The table below collects the calculated formation energies of 8 crystals that contain germanium, obtained with PBEsol in Quantum ESPRESSO 7.5. Unlike the other columns, the mean atomic mass comes from the formula, not from the calculations.

| crystal | structure | formation energy (eV/atom) | mean atomic mass (u) |
|---|---|---|---|
| SiGeSnPbO8 | P2 | -1.671 | 46.2 |
| BaGeO3 | R-3m | -2.284 | 51.6 |
| Ti2Ni2SiGe | R3m | -0.775 | 52.3 |
| Ni2Ge | P6_3/mmc | -0.326 | 63.3 |
| Ti3CoPd2Ge3 | Amm2 | -0.712 | 70.4 |
| Cu2GeSe4 | I-42m | -0.151 | 73.7 |
| RuGe | NiAs type | -0.135 | 86.8 |
| BaGe3 | P6_3/mmc | -0.432 | 88.8 |

With -0.135 eV/atom, RuGe has the highest formation energy in the table, and BaGeO3 has the lowest, at -2.284 eV/atom. Broadly, the mean atomic mass and the formation energy move in the same direction: the higher the one, the higher the other, with some exceptions. One exception is BaGe3: its mean atomic mass is higher than that of Cu2GeSe4 (88.8 u against 73.7 u), yet its formation energy, -0.432 eV/atom, is lower than that of Cu2GeSe4, -0.151 eV/atom. Despite almost equal mean atomic masses, 51.6 u for BaGeO3 and 52.3 u for Ti2Ni2SiGe, the two differ clearly in formation energy: -2.284 eV/atom against -0.775 eV/atom.